Crystals that contain silver: bulk modulus and minimum optical phonon frequency

Here are 18 crystals that contain silver with their bulk modulus and minimum optical phonon frequency. The values come from PET-MAD-S 1.6 calculations run in UPET 0.3.1.

```
crystal     structure  bulk modulus (GPa)  min. optical phonon at Γ (cm⁻¹)
KSc2AgS4         P2/m                56.6                              −37
Ag2SnSeS2      Cmc2_1                46.2                               18
Ba2Ag2SeC       P-6m2                41.2                               26
SrAgHSe        P4/nmm                47.3                               34
K2AgAs       P6_3/mmc                16.8                               36
ZnGaAgSe3          Cm                55.4                               37
Ag4SbAs          P4mm                72.3                               37
CdAg2Sn        P2_1/m                70.5                               41
BeAg2SnSe4      I-42m                52.5                               47
CuAg5Sn2         Pmm2                82.9                               47
CdAg5Sn2         Pmm2                74.3                               48
Nb3AgPtW3        Pmmm               211.2                               53
InAg7           Fm-3m                77.8                               65
ZrAg2WO6          R-3               168.1                               67
InAg2Au        P4/mmm                78.6                               69
Ag2Pt3           C2/m               150.7                               79
LiAg2Sn       Heusler                64.0                               85
LiGaAg2       Heusler                74.0                               99
```

The bulk modulus runs from 16.8 GPa for K2AgAs up to 211.2 GPa for Nb3AgPtW3. There is a rough trend. A higher bulk modulus usually comes with a higher minimum optical phonon frequency. This does not hold for CuAg5Sn2 and LiAg2Sn, though: the bulk modulus of CuAg5Sn2 is higher (82.9 GPa compared with 64.0 GPa), yet its minimum optical phonon frequency is lower than that of LiAg2Sn (47 cm⁻¹ compared with 85 cm⁻¹). For the 5 crystals that contain selenium, the bulk modulus averages 48.5 GPa. The others average 92.1 GPa.

A negative number in the phonon table marks an imaginary frequency. That means the structure is not stable in this form.